**Volume per atom, Fermi velocity and formation energy for crystals that contain tin**

Here we look at 10 crystals that contain tin. Their volume per atom, Fermi velocity and formation energy were calculated with PBE+D3(BJ), using VASP 6.6.1, and are collected in the table.

| crystal | volume per atom (Å³) | mean Fermi velocity (×10⁵ m/s) | formation energy (eV/atom) |
|---|---|---|---|
| Li2AuSn (F-43m) | 16.5 | 10.75 | −0.596 |
| CuSn2 (I4/mmm) | 20.9 | 10.17 | 0.056 |
| NaSn2 (Fmmm) | 26.6 | 9.39 | −0.157 |
| AgSn3 (P-3m1) | 24.2 | 9.18 | 0.030 |
| PtSn2 (I4/mmm) | 21.5 | 8.49 | −0.274 |
| NaSn2 (I4/mmm) | 26.5 | 8.29 | −0.162 |
| SnSbF (P-6m2) | 20.4 | 6.99 | −0.806 |
| GeSnSbP (R3m) | 29.7 | 5.49 | 0.237 |
| CuSnO2 (I4mm) | 15.7 | 3.03 | −0.879 |
| CdSnN2 (R3m) | 16.0 | 1.86 | 0.305 |

If we sort the crystals by Fermi velocity, the volume per atom goes up and down without a clear pattern. In this set, no crystal has a Fermi velocity above that of Li2AuSn (10.75 ×10⁵ m/s), and none has one below that of CdSnN2 (1.86 ×10⁵ m/s).